The table below gives the band gap and lattice parameter a of 15 crystals of space group R-3m, as calculated with PBE+D4 in VASP 6.6.1. Unlike the other columns, the mean atomic mass follows from the formula and not from the calculations.

<table>
<tr><th>crystal</th><th>mean atomic mass (u)</th><th>band gap (eV)</th><th>a (Å)</th></tr>
<tr><td>NaHF2</td><td>15</td><td>6.9</td><td>3.485</td></tr>
<tr><td>LiAlO2</td><td>16</td><td>6.4</td><td>2.806</td></tr>
<tr><td>Mg3ZnO4</td><td>25</td><td>3.3</td><td>3.000</td></tr>
<tr><td>S</td><td>32</td><td>0.0</td><td>3.581</td></tr>
<tr><td>AgHF2</td><td>37</td><td>1.6</td><td>3.779</td></tr>
<tr><td>NaInO2</td><td>42</td><td>2.0</td><td>3.265</td></tr>
<tr><td>CuCl2</td><td>45</td><td>0.0</td><td>3.489</td></tr>
<tr><td>Sr2HN</td><td>48</td><td>1.8</td><td>3.788</td></tr>
<tr><td>AlGa</td><td>48</td><td>0.0</td><td>2.917</td></tr>
<tr><td>As2Se3</td><td>77</td><td>0.2</td><td>3.771</td></tr>
<tr><td>In2Se3</td><td>93</td><td>0.0</td><td>3.977</td></tr>
<tr><td>Sb2Se3</td><td>96</td><td>0.0</td><td>4.023</td></tr>
<tr><td>Sb</td><td>122</td><td>0.0</td><td>4.323</td></tr>
<tr><td>Sb2Te3</td><td>125</td><td>0.0</td><td>4.273</td></tr>
<tr><td>Bi2Se3</td><td>131</td><td>0.1</td><td>4.144</td></tr>
</table>

- The mean atomic mass and the band gap broadly run in opposite directions: the crystals with a higher mean atomic mass mostly have a smaller band gap.
- This does not hold for As2Se3 and S. The mean atomic mass of As2Se3 is higher (77 u against 32 u), but its band gap is larger, at 0.2 eV against 0.0 eV.
- When one element is exchanged for heavier members of the same group, as in As2Se3 0.2 eV, Sb2Se3 0.0 eV, Bi2Se3 0.1 eV, the band gap does not rise or fall throughout.

The band gaps given here were obtained with PBE+D4, which usually gives smaller values than measurement.